Sheets that contain tungsten compared by ionisation energy and minimum direct gap

Below are LDA values of ionisation energy and minimum direct gap for 10 sheets that contain tungsten, obtained with SIESTA 5.4.2. Geometries come from an earlier relaxation with PBE+D3(BJ).

| crystal | form | ionisation energy (eV) | minimum direct gap (eV) |
|---|---|---|---|
| WMoTe2Se2 | single layer | 5.2 | 1.347 |
| WSe2 | 4 layers | 5.2 | 1.619 |
| W3MoS8 | single layer | 6.0 | 1.867 |
| W2Se3S | single layer | 5.6 | 1.720 |
| WMo2Se6 | single layer | 5.6 | 1.591 |
| WMoS4 | single layer | 6.0 | 1.827 |
| W5Se4S6 | single layer | 5.8 | 1.848 |
| WMoSe4 | 4 layers | 5.3 | 1.273 |
| WMoO4 | single layer | 6.7 | 1.675 |
| WTeSe | 4 layers | 4.3 | 1.397 |

Among these crystals, W3MoS8 shows the largest minimum direct gap and WMoSe4 the smallest, with 1.867 eV and 1.273 eV. Minimum direct gap and ionisation energy tend to increase together across the table. One departure: W5Se4S6 exceeds WMoO4 in minimum direct gap (1.848 eV against 1.675 eV), while its ionisation energy of 5.8 eV is lower than the 6.7 eV of WMoO4. The 4 crystals that contain sulfur have a mean minimum direct gap of 1.816 eV, against 1.484 eV for the rest.